Data for crystals of space group P3m1: effective electron mass and effective hole mass

The table lists the effective electron mass and effective hole mass of 12 crystals of space group P3m1, calculated with PBEsol in FLEUR MaX-R8.1. Structures: relaxed with PBE prior to these calculations. Mean atomic mass: computed from the formula, independent of the calculations. Whether each of these crystals can actually be made is not determined by such calculations, and some are known only on paper.

| crystal | electron mass (mₑ) | hole mass (mₑ) | mean atomic mass (u) |
|---|---|---|---|
| ZnCdTe2 | 0.1 | 0.15 | 108.2 |
| Al3SbAs2 | 0.1 | 0.21 | 58.8 |
| MgZnCdTe3 | 0.1 | 0.21 | 97.5 |
| MgHgS2 | 0.1 | 0.29 | 72.3 |
| NaBiTeSe | 0.5 | 0.31 | 109.6 |
| ScCuS2 | 0.7 | 0.47 | 43.2 |
| MgZn2CdO4 | 0.1 | 0.48 | 41.4 |
| Si3PbC4 | 0.3 | 0.56 | 42.4 |
| ZnSiN2 | 0.2 | 0.58 | 30.4 |
| Sc3Al3Ga2N8 | 0.3 | 0.64 | 29.2 |
| GaAlN2 | 0.2 | 0.66 | 31.2 |
| AlB3N4 | 0.7 | 0.95 | 14.4 |

AlB3N4 has the largest effective hole mass in the table, 0.95 mₑ. The smallest is that of ZnCdTe2, 0.15 mₑ. The table shows a broad inverse relation between mean atomic mass and effective hole mass: a higher mean atomic mass usually accompanies a smaller effective hole mass.

A deviation: NaBiTeSe has mean atomic mass 109.6 u and effective hole mass 0.31 mₑ, while Al3SbAs2 has mean atomic mass 58.8 u and effective hole mass 0.21 mₑ. Although the mean atomic mass of NaBiTeSe is higher, its effective hole mass is larger. Crystals that contain nitrogen (4 in the table) average 0.71 mₑ in effective hole mass, against 0.34 mₑ for the others.